### Crystals that contain gallium: formation energy and mean nearest-neighbour distance

The following table gives formation energy and mean nearest-neighbour distance for 16 crystals that contain gallium. Each value is a calculated one. The method is PBEsol, and the program is VASP.

| crystal | formation energy (eV/atom) | mean nearest-neighbour distance (Å) |
|---|---|---|
| Ga4As2PN (P-42m) | -0.223 | 2.184 |
| GaIr2Ge (Pmc2_1) | -0.316 | 2.497 |
| AlGa3In2As5P (Cm) | -0.278 | 2.457 |
| Al6GaAs6P (Cm) | -0.434 | 2.434 |
| Mn2GaPt (Pmmm) | -0.241 | 2.620 |
| YGaIn2N4 (I-4) | -0.506 | 2.053 |
| AlGa7P8 (P3m1) | -0.418 | 2.353 |
| GaIn3P4 (I422) | 0.250 | 2.704 |
| TaNb3Ga4O16 (C2) | -2.463 | 1.923 |
| AlGa4As4N (R3m) | -0.195 | 2.300 |
| GaCl2 (Pnna) | -1.032 | 2.330 |
| Ga4Bi2SbP (I-42m) | -0.057 | 2.510 |
| GaInNiTe4 (I-4) | -0.166 | 2.535 |
| Sc2Ga2InN5 (Immm) | -0.810 | 2.160 |
| TiGaCu2 (Heusler) | -0.271 | 2.572 |
| Ga3P2N (Cmc2_1) | -0.387 | 2.095 |

The formation energy tends to follow the mean nearest-neighbour distance. When the mean nearest-neighbour distance is larger, the formation energy is mostly higher. GaIr2Ge and AlGa4As4N go against this trend. GaIr2Ge has the larger mean nearest-neighbour distance of the two, 2.497 Å against 2.300 Å. Yet its formation energy is lower: -0.316 eV/atom against -0.195 eV/atom. The smallest mean nearest-neighbour distance belongs to TaNb3Ga4O16 (1.923 Å). The largest belongs to GaIn3P4 (2.704 Å).